For each of 7 films with (11-20) faces, electron affinity and band gap are given. These were obtained with vdW-DF-cx, run in VASP 6.6.1. Relaxation of the structures was done earlier, with PBE, a different method.

| crystal | crystal structure | film | electron affinity (eV) | band gap (eV) |
|---|---|---|---|---|
| LaYO3(11-20) | P3m1 | 7.6 Å | 1.871 | 2.432 |
| SrMgTeSe(11-20) | R3m | 8.7 Å | 2.918 | 1.756 |
| BaGeF6(11-20) | R-3m | 7.5 Å | 3.448 | 5.733 |
| AlGa2Sb2As(11-20) | P3m1 | 4.3 Å | 3.865 | 1.290 |
| AlIn2P3(11-20) | P3m1 | 8.2 Å | 4.067 | 1.442 |
| MgSnAs2(11-20) | R3m | 8.7 Å | 4.634 | 0.555 |
| CdS(11-20) | NiAs type | 11.5 Å | 4.928 | 1.327 |

A tendency is seen: as the electron affinity rises, the band gap mostly falls. Against this trend, the band gap of BaGeF6(11-20) (5.733 eV) is larger than that of LaYO3(11-20) (2.432 eV), even though the electron affinity of BaGeF6(11-20) (3.448 eV) is larger than that of LaYO3(11-20) (1.871 eV). The electron affinity ranges from 1.871 eV for LaYO3(11-20) to 4.928 eV for CdS(11-20).